Below are 9 crystals that contain phosphorus with their mean nearest-neighbour distance and band gap, all computed at the r2SCAN level using VASP.

| crystal | mean nearest-neighbour distance (Å) | band gap (eV) |
|---|---|---|
| B3PN2 (I-4m2) | 1.68 | 1.6 |
| MgBe2P2 (P-3m1) | 2.30 | 1.1 |
| Al2SbP (R3m) | 2.45 | 0.8 |
| GaB2P3 (Imm2) | 2.03 | 0.7 |
| Al2In2Sb2AsP (Pm) | 2.56 | 0.4 |
| AlP2 (P6/mmm) | 2.51 | 0.0 |
| Ca2As5P (Cm) | 2.52 | 0.0 |
| Nb3AsP2 (Cc) | 2.54 | 0.0 |
| Sr4BiSb4P3 (I4mm) | 2.74 | 0.0 |

For the 3 crystals that contain arsenic, the mean band gap is 0.1 eV, compared with 0.7 eV for all other entries. As the band gap rises, the mean nearest-neighbour distance mostly drops, though not in every case. Compare Al2In2Sb2AsP and AlP2: Al2In2Sb2AsP has the larger band gap, 0.4 eV against 0.0 eV, yet its mean nearest-neighbour distance of 2.56 Å is larger than the 2.51 Å found for AlP2.